**Single layers: effective hole mass and band gap**

Here we look at 10 single layers. For each of them the table gives the effective hole mass and band gap, calculated with r2SCAN+rVV10 in VASP. Before these calculations, the structures had been relaxed with another method, r2SCAN+D3(BJ).

```json
[
  {"crystal": "SbPO4", "hole mass (mₑ)": 1.345, "band gap (eV)": 5.00},
  {"crystal": "Ga4SeS3", "hole mass (mₑ)": 3.949, "band gap (eV)": 2.79},
  {"crystal": "MgZnI4", "hole mass (mₑ)": 0.516, "band gap (eV)": 2.51},
  {"crystal": "InS", "hole mass (mₑ)": 4.036, "band gap (eV)": 2.30},
  {"crystal": "Mo4Se7S", "hole mass (mₑ)": 0.598, "band gap (eV)": 1.59},
  {"crystal": "HfSeS", "hole mass (mₑ)": 0.225, "band gap (eV)": 1.02},
  {"crystal": "LuBiS2O", "hole mass (mₑ)": 0.088, "band gap (eV)": 0.98},
  {"crystal": "ZrHfSe4", "hole mass (mₑ)": 0.196, "band gap (eV)": 0.85},
  {"crystal": "BiSb5Te7Se2", "hole mass (mₑ)": 0.404, "band gap (eV)": 0.81},
  {"crystal": "CrGeTe3", "hole mass (mₑ)": 0.213, "band gap (eV)": 0.68}
]
```

The effective hole mass ranges from 0.088 mₑ for LuBiS2O to 4.036 mₑ for InS. If we compare the band gap with the effective hole mass, we see a general tendency for a larger band gap to come with a larger effective hole mass. SbPO4 and InS are one example that goes against this tendency. SbPO4 has the larger band gap (5.00 eV against 2.30 eV), but its effective hole mass is smaller: 1.345 mₑ against 4.036 mₑ.